For 11 crystals that contain gallium, we calculated the Poisson's ratio, Debye temperature and mean nearest-neighbour distance with SevenNet-0, using SevenNet 0.13.0. The results are given below.

| crystal | structure | Poisson's ratio | elastic Debye temperature (K) | mean nearest-neighbour distance (Å) |
|---|---|---|---|---|
| GaInSb2 | Ima2 | 0.34 | 162.0 | 2.75 |
| GaSb | zinc blende | 0.33 | 187.5 | 2.69 |
| GaPt2Sb | Pmn2_1 | 0.43 | 155.2 | 2.62 |
| Ga2Ni2Sn | P4/mbm | 0.42 | 216.2 | 2.59 |
| AlGa2As3 | C222 | 0.30 | 290.6 | 2.48 |
| ScAlGaInS6 | R3 | 0.35 | 322.0 | 2.46 |
| GaIn2P3 | Cc | 0.30 | 289.1 | 2.45 |
| AlGa3S6 | Cm | 0.33 | 327.6 | 2.33 |
| Sc6GaInN8 | C2/m | 0.28 | 661.2 | 2.22 |
| GaHgSn2O6 | R3 | 0.34 | 330.0 | 2.08 |
| Ba3VGa3Si2O14 | P321 | 0.31 | 399.9 | 1.87 |

Values of the Debye temperature lie between 155.2 K, for GaPt2Sb, and 661.2 K, for Sc6GaInN8. The mean nearest-neighbour distance mostly decreases as the Debye temperature increases. GaInSb2 departs from this trend. Its Debye temperature is higher than that of GaPt2Sb (162.0 K against 155.2 K), yet its mean nearest-neighbour distance is larger (2.75 Å against 2.62 Å). Crystals that contain antimony, 3 in number, have a mean Debye temperature of 168.2 K, whereas the others have one of 354.6 K.